I calculated the mean nearest-neighbour distance and maximum zone-centre phonon frequency without LO shift for 6 crystals of space group P6_3/mmc that contain selenium with PBEsol, using the unnamed code, and put the results in the table below. The mean atomic mass is taken from the formula, not from any of the calculations.

```
crystal  mean nearest-neighbour distance (Å)  max. phonon at Γ, no LO shift (cm⁻¹)  mean atomic mass (u)
AgAuSe                                 2.740                                    94                   128
NaAuSe                                 2.772                                   147                   100
SrSnSe3                                2.856                                   212                    89
GaInSe3                                2.580                                   260                    84
AlCuSe2                                2.316                                   389                    62
NaLiSe2                                2.638                                   254                    47
```

There is a general tendency for the mean atomic mass to be lower where the maximum zone-centre phonon frequency without LO shift is higher, with some exceptions. GaInSe3 and NaLiSe2 go against it. The maximum zone-centre phonon frequency without LO shift of GaInSe3 is higher than that of NaLiSe2 (260 cm⁻¹ and 254 cm⁻¹), but the mean atomic mass of GaInSe3 is higher: 84 u compared with 47 u. The maximum zone-centre phonon frequency without LO shift ranges from 94 cm⁻¹ for AgAuSe up to 389 cm⁻¹ for AlCuSe2.